**Calculated values: band gaps of crystals of space group R-3**

For 8 crystals of space group R-3 I calculated band gaps with HSE06. The runs were done in the unnamed code, and the results are in the table. The input structures are r2SCAN-relaxed. Mean atomic mass comes from the formula alone, not from the calculations.

| crystal | mean atomic mass (u) | band gap (eV) |
|---|---|---|
| ZnGeO3 | 37.2 | 4.42 |
| NbGaF6 | 34.6 | 4.36 |
| WTeO6 | 50.9 | 3.38 |
| NbGaBr6 | 80.3 | 1.21 |
| V6Mo | 57.4 | 0.00 |
| AlGa8Ni6 | 62.5 | 0.00 |
| Ta6Nb | 168.4 | 0.00 |
| Pd2Te3 | 119.1 | 0.00 |

Crystals with a higher mean atomic mass tend to have a smaller band gap, though not without exceptions. NbGaBr6 and V6Mo do not fit the tendency. The mean atomic mass of NbGaBr6 is higher (80.3 u against 57.4 u), while its band gap is larger (1.21 eV against 0.00 eV).